# Calculated band gaps for crystals that contain selenium

Listed below are 10 crystals that contain selenium together with their band gaps, as obtained from calculations with WC in FLEUR. The crystal structures had been relaxed with PBE beforehand. The mean atomic mass is obtained from the formula of each compound and is therefore not an outcome of the calculations.

| crystal | mean atomic mass (u) | band gap (eV) |
|---|---|---|
| NaLiSe (half-Heusler) | 36 | 2.37 |
| Na2Se (antifluorite) | 42 | 1.91 |
| MgZnSeS (Pmm2) | 50 | 1.82 |
| Sc4Se3S (Pm-3m) | 56 | 0.00 |
| GeSe (rock salt) | 76 | 0.00 |
| KInSe2 (I-42d) | 78 | 1.32 |
| Cd4Te3Se (R3m) | 114 | 0.18 |
| Lu2SeS (P4/mmm) | 115 | 0.00 |
| CdPbSe2 (P3m1) | 119 | 0.93 |
| LuSe (rock salt) | 127 | 0.00 |

The band gap and the mean atomic mass show a broad tendency to run in opposite directions. Crystals with a larger band gap mostly have a lower mean atomic mass. Against this tendency, CdPbSe2 has a larger band gap than Sc4Se3S (0.93 eV and 0.00 eV) but a higher mean atomic mass (119 u and 56 u). Another case of this kind concerns Cd4Te3Se and GeSe. The band gap of Cd4Te3Se, at 0.18 eV, is larger than the 0.00 eV found for GeSe. Nevertheless, its mean atomic mass is higher, with 114 u compared with 76 u.